## Computed defect formation energy and gap between filled and empty levels of point defects in crystals that contain cadmium

The table below lists defect formation energy and gap between filled and empty levels for 10 point defects in crystals that contain cadmium. These are calculated values, obtained with PBE using GPAW.

```
crystal     crystal structure                                                       defect  defect formation energy (eV)  gap between filled and empty levels (eV)
Mg3Zn2CdO6                 Cm            Mg-on-Zn antisite (site 2 of 2), cell of 36 atoms                         −2.38                                      1.51
Ga2CdS4                   I-4                                 Cd vacancy, cell of 34 atoms                          3.95                                      0.00
Cd2Sn3O8                 C2/m                          Sn-on-Cd antisite, cell of 26 atoms                          0.27                                      0.76
BeCdSi2P4                 I-4                          Si-on-Be antisite, cell of 32 atoms                          2.11                                      0.00
CdPtF6                    R-3                            Cd interstitial, cell of 33 atoms                         −0.20                                      1.17
CdS               zinc blende                                  S vacancy, cell of 31 atoms                          1.49                                      1.58
Zn2CdTe3                   Cm            Zn-on-Cd antisite (site 1 of 2), cell of 36 atoms                         −0.05                                      0.79
Zn4CdTeS4                 R3m                            Cu interstitial, cell of 31 atoms                          2.06                                      0.00
HgCdTe2                   R3m  Hg-on-Te antisite (next to 3 Cd and 1 Hg), cell of 28 atoms                          1.89                                      0.18
Cd3SeS2                  P3m1                            Cd interstitial, cell of 37 atoms                          1.83                                      0.07
```

On the whole, the defect formation energy goes down as the gap between filled and empty levels goes up: where the gap between filled and empty levels is larger, the defect formation energy is usually lower. The trend does not hold everywhere. The S vacancy in CdS has a larger gap between filled and empty levels than the Cd interstitial in CdPtF6 (1.58 eV vs. 1.17 eV), and still its defect formation energy (1.49 eV) is higher than that of the Cd interstitial in CdPtF6 (−0.20 eV). The defect formation energy is highest for the Cd vacancy in Ga2CdS4, with 3.95 eV, and lowest for the Mg-on-Zn antisite in Mg3Zn2CdO6, with −2.38 eV. Splitting the table helps here: the 4 crystals that contain sulfur average 2.33 eV in defect formation energy, the others 0.27 eV. The defect energies are for neutral defects, with atoms exchanged with the pure elements.